## Table of bulk modulus and elastic constant C11 for crystals that contain antimony

The following table holds calculated values. It gives the bulk modulus and elastic constant C11 for 10 crystals that contain antimony. The calculations used MACE-MPA-0 in MACE.

\begin{tabular}{lrrr}
\hline
crystal & structure & bulk modulus (GPa) & C11 (GPa) \\
\hline
Rb2Ca2SbAs & P4mm & 22.3 & 43 \\
CdSnSb2 & I-42d & 39.9 & 50 \\
In3B2Sb4P & R3m & 46.8 & 58 \\
In6SbAs5 & P3m1 & 48.8 & 80 \\
In2SbP & R-3m & 54.8 & 86 \\
Al5Sb4As & I-4 & 55.1 & 85 \\
Lu2BiSb & R-3m & 58.3 & 100 \\
AlGa5SbAs5 & P3m1 & 62.1 & 103 \\
MnSbO3 & R3m & 81.1 & 141 \\
InB4Sb4P & I-4 & 92.5 & 126 \\
\hline
\end{tabular}

In most cases, the crystal with the higher bulk modulus also has the higher elastic constant C11. Compare Al5Sb4As with In2SbP. The bulk modulus is higher for Al5Sb4As (55.1 GPa against 54.8 GPa). The elastic constant C11 is lower for Al5Sb4As (85 GPa against 86 GPa). This runs against the tendency. No crystal in the table has a bulk modulus above that of InB4Sb4P, which is 92.5 GPa. None has a bulk modulus below that of Rb2Ca2SbAs, which is 22.3 GPa.